# Values of maximum atomic spin moment, density and volume per atom in crystals that contain manganese

For 9 crystals that contain manganese, the table reports the maximum atomic spin moment, density and volume per atom as calculated with PBE in CP2K. The calculations do not produce the mean atomic mass. The formula alone determines it.

| crystal | mean atomic mass (u) | max. spin moment of an atom (μB) | density (g/cm³) | volume per atom (Å³) |
|---|---|---|---|---|
| NaMnO2 (C2/m) | 27 | 3.9 | 3.994 | 11.4 |
| MnNi2Si (Heusler) | 50 | 3.7 | 7.153 | 11.6 |
| Ca2Mn3O8 (C2/m) | 29 | 2.9 | 3.993 | 11.9 |
| MnZnO2 (Cm) | 38 | 4.6 | 4.920 | 12.9 |
| MnNi2Sn (Heusler) | 73 | 4.0 | 8.474 | 14.3 |
| Li2MnSn (Heusler) | 47 | 4.6 | 4.495 | 17.3 |
| MnCdS2 (I-42d) | 58 | 4.5 | 4.079 | 23.6 |
| MnCdSe2 (I-42d) | 81 | 4.6 | 4.925 | 27.4 |
| Rb2MnTe2 (Ibam) | 96 | 4.8 | 3.830 | 41.7 |

In most pairs of crystals, the one with the larger volume per atom also has the larger maximum atomic spin moment. Against the trend, the maximum atomic spin moment of Ca2Mn3O8 is smaller than that of NaMnO2, 2.9 μB against 3.9 μB, although its volume per atom is larger, 11.9 Å³ against 11.4 Å³.

The maximum atomic spin moment ranges from 2.9 μB for Ca2Mn3O8 to 4.8 μB for Rb2MnTe2. A mean maximum atomic spin moment of 3.8 μB holds for the 3 crystals that contain oxygen, against 4.4 μB for the rest.